This table holds calculated Young's modulus, elastic constant C13 and bulk modulus for 19 crystals of space group R32. The method is MACE-MPA-0, and the program is MACE.

\begin{tabular}{lrrr}
\hline
crystal & Young's modulus (GPa) & C13 (GPa) & bulk modulus (GPa) \\
\hline
GaInSe3 & 19.23 & 36.45 & 59 \\
AlGaSe3 & 62.06 & 38.57 & 67 \\
GaInS3 & 58.41 & 49.62 & 80 \\
AlInS3 & 79.89 & 52.61 & 83 \\
AlGaS3 & 89.87 & 52.98 & 91 \\
Ta2InCuO6 & 121.85 & 108.85 & 112 \\
LaSc2BO6 & 106.16 & 57.99 & 116 \\
PbGeO3 & 99.74 & 90.77 & 126 \\
CrBiO3 & 111.05 & 113.73 & 145 \\
LiCuPt2O6 & 130.04 & 122.82 & 159 \\
TiFeO3 & 82.25 & 134.49 & 165 \\
InFeO3 & 176.19 & 108.08 & 168 \\
Hf3Nb3Si2 & 201.36 & 128.92 & 177 \\
Zr3CN & 242.44 & 119.50 & 186 \\
Zr3Hf3C2N2 & 261.29 & 132.32 & 210 \\
AlGaO3 & 298.38 & 123.17 & 223 \\
Nb3CN2 & 329.64 & 203.41 & 340 \\
IrRu5 & 561.31 & 212.38 & 377 \\
W2MoN3 & 559.15 & 252.39 & 460 \\
\hline
\end{tabular}

Crystals with a higher bulk modulus mostly have a higher elastic constant C13 too. Zr3CN and TiFeO3 go against this. Zr3CN has the higher bulk modulus, 186 GPa to 165 GPa, while its elastic constant C13 of 119.50 GPa is lower than the 134.49 GPa of TiFeO3. Of the crystals here, 4 contain nitrogen. The elastic constant C13 averages 176.91 GPa among them and 95.43 GPa among the rest.